Computed mean nearest-neighbour distances for crystals that contain iron

Using VASP with PBEsol, the mean nearest-neighbour distances were calculated for 12 crystals that contain iron, and the results are collected below. Mean atomic mass is included as a quantity fixed by the formula, independent of the calculations.

| crystal | structure | mean atomic mass (u) | mean nearest-neighbour distance (Å) |
|---|---|---|---|
| Fe3GePb2 | P-6m2 | 109.09 | 2.527 |
| AlFe2Co3 | P-3m1 | 52.58 | 2.421 |
| Al3FeCo2Ni2 | I4mm | 46.51 | 2.437 |
| BaFe2S4 | P6_322 | 53.89 | 2.310 |
| SrZrFe2O6 | P4/mmm | 38.65 | 2.002 |
| TiFe2Co2Ni7 | P-4m2 | 57.36 | 2.451 |
| Fe2Ni2Pd5Si | P4/mmm | 78.93 | 2.573 |
| FeNiPt2 | Pmm2 | 126.17 | 2.615 |
| Fe2CoAg | Pmmm | 69.62 | 2.435 |
| BiFeO3 | R3c | 62.56 | 2.011 |
| MnFePt6 | Fm-3m | 160.16 | 2.732 |
| MnFe7Pt8 | Cmmm | 125.41 | 2.647 |

- As a rule, though not without exception, the crystals with a higher mean atomic mass also show a larger mean nearest-neighbour distance.
- The tendency does not hold for BiFeO3 compared with Al3FeCo2Ni2. Although the mean atomic mass of BiFeO3 is higher, 62.56 u as opposed to 46.51 u, its mean nearest-neighbour distance of 2.011 Å is smaller than the 2.437 Å of Al3FeCo2Ni2.
- Of all entries, the mean nearest-neighbour distance is largest for MnFePt6, at 2.732 Å, and smallest for SrZrFe2O6, at 2.002 Å.